### Crystals of space group P3m1 that contain germanium compared by mean nearest-neighbour distance and minimum optical phonon frequency

Here we collect calculated mean nearest-neighbour distance and minimum optical phonon frequency for 10 crystals of space group P3m1 that contain germanium. The calculations used PET-OMat-S and were run in UPET. The mean atomic mass in the table is not a result of the calculations. It follows directly from the formula.

```
crystal    mean nearest-neighbour distance (Å)  min. optical phonon at Γ (cm⁻¹)  mean atomic mass (u)
TiMoGe                                  2.6144                              131                 72.15
SiGe3Sn2                                2.5492                               39                 80.57
SrGeP2                                  2.4682                               29                 55.55
SiGe5                                   2.4568                               55                 65.21
Si5Ge7                                  2.4201                               45                 54.07
Si5Ge                                   2.3732                               87                 35.51
Si2Ge3C                                 2.1764                               68                 47.68
CdGeAsN                                 2.1093                               64                 68.49
CaGaGeH                                 2.1054                              141                 45.86
HfSi2GeO8                               1.6652                             -123                 36.27
```

The mean nearest-neighbour distance and the mean atomic mass tend to go together in this table: a larger mean nearest-neighbour distance usually comes with a higher mean atomic mass. Compare Si5Ge7 with CdGeAsN. Although Si5Ge7 has the larger mean nearest-neighbour distance (2.4201 Å versus 2.1093 Å), its mean atomic mass of 54.07 u is lower than the 68.49 u of CdGeAsN. The phonon table uses negative numbers to denote imaginary frequencies. Where one occurs, the conclusion is that the structure is not stable in the form given.